Crystals that contain phosphorus: c-axis Drude plasma energy, heat capacity at 300 K and Debye temperature from calculation

Using VASP 6.6.1, the c-axis Drude plasma energy, heat capacity at 300 K and Debye temperature of the 19 crystals that contain phosphorus collected in this table were computed with PBEsol.

<table>
<tr><th>crystal</th><th>c-axis Drude plasma energy (eV)</th><th>isobaric heat capacity at 300 K (J/(K·mol of atoms))</th><th>elastic Debye temperature (K)</th></tr>
<tr><td>BaFe2P2 (I4/mmm)</td><td>2.44</td><td>22</td><td>412.89</td></tr>
<tr><td>YP (rock salt)</td><td>2.50</td><td>23</td><td>435.29</td></tr>
<tr><td>TaP (WC type)</td><td>2.51</td><td>22</td><td>454.13</td></tr>
<tr><td>NbP (WC type)</td><td>2.75</td><td>22</td><td>562.22</td></tr>
<tr><td>SrFe2P2 (I4/mmm)</td><td>3.15</td><td>22</td><td>450.87</td></tr>
<tr><td>CaRh2P2 (I4/mmm)</td><td>3.92</td><td>23</td><td>462.00</td></tr>
<tr><td>BaIr2P2 (I4/mmm)</td><td>4.40</td><td>23</td><td>292.43</td></tr>
<tr><td>LaNi2P2 (I4/mmm)</td><td>4.44</td><td>24</td><td>466.14</td></tr>
<tr><td>YNi2P2 (I4/mmm)</td><td>4.56</td><td>23</td><td>524.15</td></tr>
<tr><td>CaRu2P2 (I4/mmm)</td><td>4.84</td><td>22</td><td>494.42</td></tr>
<tr><td>LaFe2P2 (I4/mmm)</td><td>4.91</td><td>22</td><td>470.54</td></tr>
<tr><td>LiCu2P2 (I4/mmm)</td><td>4.99</td><td>23</td><td>406.75</td></tr>
<tr><td>Al2AsP (R-3m)</td><td>5.25</td><td>24</td><td>457.88</td></tr>
<tr><td>CaNi2P2 (I4/mmm)</td><td>5.39</td><td>23</td><td>541.34</td></tr>
<tr><td>LaRu2P2 (I4/mmm)</td><td>5.70</td><td>23</td><td>399.21</td></tr>
<tr><td>Al2SbP (R-3m)</td><td>6.04</td><td>24</td><td>304.67</td></tr>
<tr><td>MoP (WC type)</td><td>6.12</td><td>21</td><td>604.31</td></tr>
<tr><td>CaPd2P2 (I4/mmm)</td><td>6.13</td><td>24</td><td>376.42</td></tr>
<tr><td>WP (WC type)</td><td>6.69</td><td>22</td><td>476.13</td></tr>
</table>

The lowest c-axis Drude plasma energy is found for BaFe2P2 (2.44 eV), the highest c-axis Drude plasma energy for WP (6.69 eV). Within this set, the c-axis Drude plasma energy does not follow the heat capacity at 300 K in any obvious way. Averaged over the 3 entries that contain iron, the c-axis Drude plasma energy is 3.50 eV, whereas the remaining crystals average 4.76 eV.